Calculated Poisson's ratio and shear modulus of crystals that contain carbon

Using UPET at the PET-OMAD-S level, we calculated the Poisson's ratio and shear modulus of 14 crystals that contain carbon. The results are tabulated below.

| crystal | structure | Poisson's ratio | shear modulus (GPa) |
|---|---|---|---|
| KC | I4_1/acd | 0.321 | 8 |
| GePb6C5 | Pmm2 | 0.272 | 42 |
| Si8Ge2SnC | C2 | 0.272 | 48 |
| TiSi2C3 | I-4m2 | 0.325 | 76 |
| Zr3Hf3SiC2N3 | Cm | 0.256 | 118 |
| HfSi7C8 | Pm | 0.250 | 119 |
| NbC | rock salt | 0.284 | 134 |
| Si5SnC6 | Cm | 0.206 | 143 |
| TiNb2C3 | Immm | 0.257 | 152 |
| ZrHf4C5 | R-3m | 0.216 | 157 |
| Hf2NbCN2 | P3m1 | 0.239 | 163 |
| Hf4CN3 | C2/m | 0.235 | 165 |
| Hf2NbC3 | I4/mmm | 0.227 | 165 |
| Ti3CN2 | C2/c | 0.224 | 185 |

At 185 GPa, the shear modulus of Ti3CN2 is the highest in the set. At the other end, KC has a shear modulus of 8 GPa. As a rule, though not in every case, the Poisson's ratio is lower where the shear modulus is higher. Hf4CN3 and Si5SnC6 go against this tendency. Hf4CN3 has the higher shear modulus (165 GPa against 143 GPa), yet its Poisson's ratio is higher (0.235 against 0.206). The mean shear modulus is 158 GPa among the 4 crystals that contain nitrogen and 104 GPa among the rest.

Whether each of these crystals can be made is not something this type of calculation can establish, and some exist only on paper.